Crystals that contain tin: effective electron mass, effective hole mass and band gap

With PBE+D3(BJ) in SIESTA 5.4.2, the effective electron mass, effective hole mass and band gap were calculated for 12 crystals that contain tin. The table collects the results. The geometries come from an earlier relaxation with PBEsol. Of the listed quantities, only the mean atomic mass is not a calculated result, since the formula fixes it.

```
crystal,structure,mean atomic mass (u),electron mass (mₑ),hole mass (mₑ),band gap (eV)
Al4SnO8,C2/m,27.28,0.4,4.499,3.5
Si2GeSnO8,Pm,31.29,0.3,1.437,2.1
MgZnSn2O6,R3,42.31,0.2,2.104,2.0
SiGeSnN4,P2_1/m,39.35,0.3,1.542,1.8
Cs4SnPb3Cl12,Im-3m,84.87,0.2,0.157,1.6
ZnCdSn2O6,R3,51.12,0.2,2.525,1.3
Rb2SrSnIBr5,Pmmm,90.37,0.2,0.181,1.2
Rb2CaSnIBr5,Pmmm,85.61,0.2,0.142,1.1
Ge3SnO8,Immm,38.72,0.2,1.345,1.0
Cs4Sn3PbCl12,Im-3m,76.02,0.2,0.096,0.9
Si4SnC5,R3m,29.11,0.4,0.589,0.7
MgCu2SnS4,I-4,49.79,0.1,0.353,0.5
```

- The largest effective hole mass in the table belongs to Al4SnO8, at 4.499 mₑ, and the smallest to Cs4Sn3PbCl12, at 0.096 mₑ.
- On the whole, effective hole mass and mean atomic mass move in opposite directions: where the effective hole mass is larger, the mean atomic mass tends to be lower.
- For ZnCdSn2O6 and Si4SnC5 the tendency is reversed: effective hole mass 2.525 mₑ against 0.589 mₑ, mean atomic mass 51.12 u against 29.11 u, so ZnCdSn2O6 has the larger effective hole mass but the higher mean atomic mass.